Calculated volumes per atom of crystals that contain silicon

The 18 crystals that contain silicon below are listed with their volumes per atom, computed by rSCAN in VASP. The mean atomic mass is not a calculated result. It follows from the chemical formula.

```
crystal      structure  volume per atom (Å³)  mean atomic mass (u)
Si2GeSn            R3m                  24.4                  61.9
TiSiO4          Pmc2_1                  18.1                  23.3
Ti2SiGe          P-6m2                  17.4                  49.1
Si7C              Pmm2                  17.2                  26.1
ZrPtSi2         Pmc2_1                  16.6                  85.6
Ta5Si3          I4/mcm                  15.8                 123.6
Si2GeO6           C222                  14.6                  25.0
TiVSiGe           Pmm2                  14.5                  49.9
NiSiGe          P4/nmm                  14.1                  53.1
WMo2Si6           C222                  13.3                  60.5
IrSi             P2_13                  13.3                 110.2
Si3GeC2             Cm                  13.1                  30.2
Ru4Si3C             R3                  12.6                  62.6
NiIrSi2           Pmm2                  12.5                  76.8
CdSiN2             R3m                  12.2                  42.1
FeCoSiGe          P2_1                  11.5                  53.9
Co2Ni6Si3Ge       P3m1                  10.8                  52.2
SiO2          fluorite                   7.7                  20.0
```

The data show no systematic dependence of volume per atom on mean atomic mass. Si2GeSn has the largest volume per atom in the table, 24.4 Å³. The smallest is that of SiO2, 7.7 Å³.